### Calculated density and density of states near the Fermi level for crystals of space group R3m

The table lists the density and density of states near the Fermi level of 11 crystals of space group R3m. All values were calculated with PBE in SIESTA 5.4.2.

```
crystal     density (g/cm³)  DOS within 0.2 eV of the Fermi level (states/eV per atom)
AlBSb2                 4.75                                                       0.03
Ge2Pb5C3               8.19                                                       0.25
CoAuSe2                7.93                                                       0.88
Si5Ge3Sn2              4.01                                                       0.06
Hg2TeS                 7.33                                                       0.05
TaNbMnCr3              9.78                                                       1.38
Ga2SbAs                5.09                                                       0.03
Al2Cd4AgIr             8.13                                                       0.38
ZnGeAsP                4.43                                                       0.23
Mg2Ag2CO               5.46                                                       0.23
GaIn2BSb4              5.39                                                       0.10
```

- At the top of the range in density stands TaNbMnCr3, with 9.78 g/cm³. At the bottom stands Si5Ge3Sn2, with 4.01 g/cm³.
- The density of states near the Fermi level and the density tend to rise together. A higher density of states near the Fermi level is mostly found with a higher density.
- One exception is ZnGeAsP compared with Hg2TeS: ZnGeAsP has the higher density of states near the Fermi level of the two (0.23 states/eV per atom against 0.05 states/eV per atom), yet its density is lower (4.43 g/cm³ against 7.33 g/cm³).
- Averaged over the 3 crystals that contain antimony, the density is 5.08 g/cm³. Averaged over the others, it is 6.91 g/cm³.

It cannot be concluded from calculations of this kind that every crystal listed can be made. Some of them exist only on paper.